**Crystals of space group C2 that contain tin: band gaps**

Using r2SCAN+rVV10 in VASP, we calculated the band gaps of 10 crystals of space group C2 that contain tin, and the results are listed below. The structures used here had been relaxed beforehand with a different method, PBEsol. The column for mean atomic mass is taken from the formula of each crystal, not from the calculations.

```
crystal     mean atomic mass (u)  band gap (eV)
SnC3O8                        24            3.5
Ge4SnPb                      103            0.0
InAu4Sn                      170            0.0
Ge3SnO8                       39            3.3
SiGe4Sn                       73            0.6
Si2GeSnO8                     31            4.0
NiAuSn6Bi2                   139            0.0
AgAuSn3                      132            0.0
ZrHfSn2Se8                    95            1.2
Si3SnO8                       28            4.1
```

Splitting the table, the 4 entries that contain oxygen come out at a mean band gap of 3.7 eV, compared with 0.3 eV for the remainder. On the whole, mean atomic mass and band gap pull in opposite directions here: where the mean atomic mass is higher, the band gap is usually smaller. Counterexample: Si2GeSnO8, mean atomic mass 31 u, band gap 4.0 eV, against SnC3O8, mean atomic mass 24 u, band gap 3.5 eV. The mean atomic mass is higher for Si2GeSnO8, the band gap larger.